Density of states near the Fermi level and work function of films that contain gold: calculated values

Below, 10 films that contain gold are listed together with their density of states near the Fermi level and work function, which were obtained from PBE calculations in SIESTA. The crystal structures had been relaxed with PBEsol before these calculations were made.

| crystal | crystal structure | film | DOS within 0.2 eV of the Fermi level (states/eV per atom) | work function (eV) |
|---|---|---|---|---|
| Au2Pd3(001) | – | 10 Å, Au at the surface | 1.19 | 5.0 |
| AuBiTe4(100) | P2/m | 11.7 Å | 0.48 | 4.9 |
| BeAu(001) | P2_13 | 4.7 Å | 0.39 | 4.9 |
| InAu3(100) | Pmmn | 7.1 Å | 0.43 | 4.6 |
| CoAuSb4(110) | P2/m | 9.5 Å | 0.37 | 4.4 |
| In2Ni2Au(11-20) | P3m1 | 8.6 Å | 0.54 | 4.2 |
| Mn3AuPd2(010) | Cmmm | 18.1 Å | 0.63 | 4.1 |
| AuRhPb4(100) | I422 | 10.4 Å | 0.54 | 3.6 |
| Tl2Au(101) | I4/mcm | 4.4 Å | 0.47 | 3.5 |
| LaAu(010) | Cmcm | 17.0 Å | 0.92 | 1.9 |

Across these crystals, the density of states near the Fermi level gives no clear indication of the work function. Of all entries, Au2Pd3(001) has the highest density of states near the Fermi level, at 1.19 states/eV per atom, while CoAuSb4(110) has the lowest, at 0.37 states/eV per atom.